### Computed net spin moment per atom and mean nearest-neighbour distance of selected sheets that contain vanadium

The table below lists the net spin moment per atom and mean nearest-neighbour distance of 14 sheets that contain vanadium, all calculated with PBEsol in SIESTA 5.4.2.

```
crystal       net moment per atom (μB)  mean nearest-neighbour distance (Å)
VClO                             0.667                                 2.08
VS2                              0.289                                 2.35
Hf2V2Se5S3                       0.182                                 2.49
ZrHfV2Se5S3                      0.180                                 2.49
Zr2V2Se5S3                       0.179                                 2.49
VBr3                             0.500                                 2.51
NbVAs2Br2                        0.165                                 2.53
TaNbV2As4Br4                     0.176                                 2.53
TaVAs2Br2                        0.194                                 2.54
Ta2V2TeSe7                       0.246                                 2.55
HfVSe4                           0.193                                 2.56
VAlTe2Se2                        0.136                                 2.57
Ta2NbVTeSe7                      0.187                                 2.58
VCrI6                            0.625                                 2.71
```

Knowing the mean nearest-neighbour distance of a crystal in this table does not say much about its net spin moment per atom. With nearly equal mean nearest-neighbour distance, 2.49 Å for ZrHfV2Se5S3 and 2.51 Å for VBr3, the two crystals still have a clearly different net spin moment per atom, 0.180 μB and 0.500 μB.

For the 7 crystals that contain selenium, the average net spin moment per atom comes to 0.186 μB, against 0.374 μB for the remaining crystals. VClO comes out with the largest net spin moment per atom in the table, 0.667 μB, whilst VAlTe2Se2 has the smallest net spin moment per atom, 0.136 μB.